# Crystals that contain iridium: elastic constant C44, shear modulus, Poisson's ratio and minimum optical phonon frequency

Calculated values of elastic constant C44, shear modulus, Poisson's ratio and minimum optical phonon frequency are given for 14 crystals that contain iridium. The calculations used PBEsol in VASP.

| crystal | C44 (GPa) | shear modulus (GPa) | Poisson's ratio | min. optical phonon at Γ (cm⁻¹) |
|---|---|---|---|---|
| PtIrSi (half-Heusler) | 68.0 | 98.5 | 0.332 | 187.58 |
| LiIrS2 (P-3m1) | 31.7 | 45.6 | 0.261 | 174.44 |
| Ir2Sb (antifluorite) | 63.9 | 69.0 | 0.359 | 154.16 |
| CoIrSi4 (P4/mmm) | 79.9 | 57.4 | 0.360 | 135.89 |
| MgZrInIr (F-43m) | 97.5 | 52.8 | 0.335 | 130.13 |
| Al3Co2Ir (P4/mmm) | 144.3 | 121.1 | 0.259 | 126.91 |
| LaIr2Si2 (I4/mmm) | 115.8 | 108.2 | 0.232 | 115.53 |
| Nb3Ir (Pm-3n) | 83.6 | 109.2 | 0.303 | 109.92 |
| TiIr7 (Fm-3m) | 284.2 | 231.2 | 0.236 | 103.69 |
| CuAgIrRu (P4mm) | 113.3 | 105.2 | 0.289 | 96.89 |
| CaHfZnIr (F-43m) | 36.0 | 35.1 | 0.366 | 80.31 |
| AuIrSe2 (R-3m) | 13.8 | 29.1 | 0.377 | 64.77 |
| CuAgRhIr (P3m1) | 51.4 | 81.9 | 0.331 | 57.73 |
| HfIr2 (cubic Laves) | 165.5 | 140.9 | 0.286 | −88.76 |

The highest shear modulus belongs to TiIr7 and the lowest shear modulus to AuIrSe2. The shear modulus and the elastic constant C44 broadly move together: crystals with a higher shear modulus generally have a higher elastic constant C44. Compare PtIrSi with MgZrInIr: the shear modulus is 98.5 GPa against 52.8 GPa, so higher for PtIrSi, while the elastic constant C44 of PtIrSi is lower, 68.0 GPa against 97.5 GPa. Phonon frequencies listed as negative are imaginary. Where they occur, the structure is not stable in this form.